### Crystals that contain nitrogen: formation energy and mean nearest-neighbour distance

For 12 crystals that contain nitrogen, the formation energy and mean nearest-neighbour distance were calculated with PET-MAD-S 1.6, using UPET 0.3.1, and are listed in the table. The mean atomic mass comes from the formula of each crystal rather than from the calculations.

| crystal | formation energy (eV/atom) | mean nearest-neighbour distance (Å) | mean atomic mass (u) |
|---|---|---|---|
| ZrHfN2 (P4mm) | -1.949 | 2.257 | 74 |
| Y5GaN6 (Amm2) | -1.575 | 2.212 | 50 |
| Y2Sc2GaN5 (I4/mmm) | -1.647 | 2.158 | 41 |
| Zr5HfN8 (R-3m) | -1.869 | 2.121 | 53 |
| Ti3CN2 (I4/mmm) | -1.713 | 2.115 | 31 |
| LiZnN (half-Heusler) | -0.427 | 2.109 | 29 |
| AlGa3As2N2 (P3m1) | -0.311 | 2.074 | 52 |
| AlGa2PN2 (P3m1) | -0.647 | 1.998 | 38 |
| Al3Ga5N8 (Cm) | -1.040 | 1.906 | 34 |
| Mg2AsN3 (Cmc2_1) | -0.682 | 1.875 | 28 |
| NaSi2N3 (Cmc2_1) | -1.241 | 1.823 | 20 |
| CsN3 (I4/mcm) | 1.001 | 1.748 | 44 |

- Among these crystals, CsN3 has the highest formation energy (1.001 eV/atom) and ZrHfN2 the lowest (-1.949 eV/atom).
- As a rule, the mean nearest-neighbour distance is smaller where the formation energy is higher, though the trend is not strict.
- One exception is LiZnN. Its formation energy of -0.427 eV/atom is higher than the -1.241 eV/atom of NaSi2N3, but its mean nearest-neighbour distance, 2.109 Å, is larger than that of NaSi2N3, 1.823 Å.